**Calculated mean nearest-neighbour distance and formation energy of crystals of space group Pmm2**

We calculate the mean nearest-neighbour distance and formation energy of 11 crystals of space group Pmm2. We use PBE and run the calculations in VASP 6.6.1. The table below shows the results. We list the mean atomic mass for comparison. It comes from the formula, not from the calculations.

```
crystal     mean nearest-neighbour distance (Å)  formation energy (eV/atom)  mean atomic mass (u)
Zr3TiO8                                    2.00                      -3.275                    37
Hf3SnO8                                    2.05                      -3.005                    65
HfNb7C2N6                                  2.21                      -0.989                    59
Li2AsH2Cl                                  1.96                      -0.617                    21
Ta2S5                                      2.35                      -0.602                    75
Ga3AlAs4                                   2.48                      -0.382                    67
Ta3VSe10                                   2.46                      -0.336                    99
MnFe2CoPt8                                 2.70                      -0.240                   149
W5MoN6                                     2.17                      -0.136                    92
AlIn3Sb3P                                  2.72                      -0.131                    96
In3Sb                                      3.27                       0.040                   117
```

Zr3TiO8 shows the lowest formation energy, -3.275 eV/atom. In3Sb shows the highest, 0.040 eV/atom. Crystals with a higher mean atomic mass mostly have a higher formation energy as well.

An exception is Hf3SnO8 against Li2AsH2Cl. Its mean atomic mass is higher (65 u against 21 u), yet its formation energy is lower (-3.005 eV/atom against -0.617 eV/atom). Ta3VSe10 and W5MoN6 also break the trend. Ta3VSe10 has the higher mean atomic mass, 99 u against 92 u. Yet its formation energy is lower than that of W5MoN6, -0.336 eV/atom against -0.136 eV/atom.